Calculated band gaps of crystals of two elements

The table below contains 7 crystals of two elements, together with their band gaps as calculated in the unnamed code with r2SCAN+rVV10. The mean atomic mass is not a result of the calculations, but follows directly from the formula.

\begin{tabular}{lrrr}
\hline
crystal & structure & band gap (eV) & mean atomic mass (u) \\
\hline
Al2O3 & R-3 & 6.89 & 20 \\
SiO2 & P6\_322 & 6.05 & 20 \\
ZrO2 & Pca2\_1 & 4.40 & 41 \\
La2O3 & Ia-3 & 3.78 & 65 \\
ZnS & P3m1 & 2.73 & 49 \\
In2Se3 & P6\_1 & 1.50 & 93 \\
WO3 & P6/mmm & 0.98 & 58 \\
\hline
\end{tabular}

As a general tendency, the band gap is smaller where the mean atomic mass is higher. The tendency does not hold for every pair. For La2O3, the mean atomic mass is higher than for ZnS (65 u and 49 u), but the band gap is larger (3.78 eV and 2.73 eV). Of all crystals listed, Al2O3 has the largest band gap (6.89 eV), while WO3 has the smallest (0.98 eV).